**Crystals with the antifluorite structure: density of states near the Fermi level, formation energy and lattice parameter a**

With vdW-DF-cx in SIESTA, we calculate the density of states near the Fermi level, formation energy and lattice parameter a of 6 crystals with the antifluorite structure and list them below. The mean atomic mass does not come from the calculations. It follows from the formula.

| crystal | DOS within 0.2 eV of the Fermi level (states/eV per atom) | formation energy (eV/atom) | mean atomic mass (u) | a (Å) |
|---|---|---|---|---|
| Mg2Sn | 0.059 | -0.209 | 56 | 6.80 |
| Cd2Pb | 0.307 | 0.264 | 144 | 7.00 |
| Rh2P | 0.322 | -0.695 | 79 | 5.52 |
| Rh2Sb | 0.445 | -0.086 | 109 | 6.03 |
| Rh2Bi | 0.511 | 0.350 | 138 | 6.20 |
| In2Bi | 0.736 | 0.119 | 146 | 7.46 |

Of all entries, In2Bi shows the highest density of states near the Fermi level (0.736 states/eV per atom), while Mg2Sn shows the lowest density of states near the Fermi level (0.059 states/eV per atom). Where the mean atomic mass is higher, the density of states near the Fermi level tends to be higher too. Compare Cd2Pb and Rh2Sb. The mean atomic mass of Cd2Pb is higher, 144 u against 109 u, but its density of states near the Fermi level is lower: 0.307 states/eV per atom against 0.445 states/eV per atom. Cd2Pb and In2Bi have nearly the same mean atomic mass, 144 u and 146 u, yet their density of states near the Fermi level differs clearly: 0.307 states/eV per atom against 0.736 states/eV per atom.